### Calculated ionisation energy, electron affinity and minimum direct gap for films that contain indium

The table listed the ionisation energy, electron affinity and minimum direct gap of 6 films that contain indium, calculated with r2SCAN+D3(BJ) in the unnamed code. The geometries used here came from an earlier relaxation with r2SCAN.

| crystal | crystal structure | film | ionisation energy (eV) | electron affinity (eV) | minimum direct gap (eV) |
|---|---|---|---|---|---|
| In3AsP2(11-20) | P3m1 | 6.4 Å | 5.32 | 4.458 | 1.15 |
| In5P3N2(11-20) | R3m | 7.8 Å | 5.38 | 4.498 | 0.92 |
| Ga3InSb2As2(11-20) | P3m1 | 10.7 Å | 4.90 | 4.006 | 0.89 |
| GaIn5N6(10-10) | P31m | 15.6 Å | 5.34 | 4.801 | 0.56 |
| In5Sb2P3(100) | Imm2 | 4.3 Å | 5.37 | 3.576 | 1.80 |
| AlGaIn2Sb4(010) | Cm | 6.8 Å | 4.89 | 4.519 | 0.68 |

The table showed a tendency for crystals of larger electron affinity to have a smaller minimum direct gap. An exception was In3AsP2(11-20): its electron affinity of 4.458 eV was larger than the 4.006 eV of Ga3InSb2As2(11-20), yet its minimum direct gap, 1.15 eV, was larger than that of Ga3InSb2As2(11-20), 0.89 eV. The minimum direct gap ranged from 0.56 eV for GaIn5N6(10-10) to 1.80 eV for In5Sb2P3(100). Averaged over the 3 crystals that contain gallium, the minimum direct gap was 0.71 eV, and over the rest 1.29 eV.